# Point defects in crystals that contain selenium: substitution energy, distance to the site's neighbours and change in volume per atom

Listed below are 7 point defects in crystals that contain selenium. For each, the substitution energy, distance to the site's neighbours and change in volume per atom were obtained by calculation with PBE+D3(BJ) in GPAW 26.7.0.

```
crystal    crystal structure                                                                defect  substitution energy (eV)  mean distance to neighbours (Å)  change in volume (%)
GaSe                P6_3/mmc  Zn-doped, −0.8% biaxial strain in the (0001) plane, cell of 32 atoms                      0.74                            2.429                -2.060
GaInTeSe               P-6m2  Si-doped, −0.5% biaxial strain in the (0001) plane, cell of 32 atoms                      1.52                            2.414                -0.309
WTeSe                   P3m1                                            Sc-doped, cell of 36 atoms                     -1.27                            2.665                 1.529
NbWSe4                 P-6m2                                             V-doped, cell of 24 atoms                     -0.20                            2.502                -0.421
ZrHf3SeS7                 Cm                                            Nb-doped, cell of 24 atoms                      2.12                            2.501                -2.028
WMoSe4                 P-3m1                                            Sc-doped, cell of 36 atoms                     -0.50                            2.616                 1.382
TaMoSe2S2              P-6m2                                             P-doped, cell of 24 atoms                      1.50                            2.465                -0.454
```

The distance to the site's neighbours and the substitution energy tend to move in opposite directions across the table. The tendency does not hold for Nb-doped ZrHf3SeS7 and Zn-doped GaSe. With a distance to the site's neighbours of 2.501 Å, Nb-doped ZrHf3SeS7 exceeds Zn-doped GaSe (2.429 Å), but the substitution energy of Nb-doped ZrHf3SeS7, 2.12 eV, is higher than that of Zn-doped GaSe, 0.74 eV. The distance to the site's neighbours hardly distinguishes V-doped NbWSe4 from Nb-doped ZrHf3SeS7 (2.502 Å against 2.501 Å). The substitution energy, however, is -0.20 eV for V-doped NbWSe4 and 2.12 eV for Nb-doped ZrHf3SeS7. The defects are neutral, and their energies refer to atoms exchanged with the pure elements.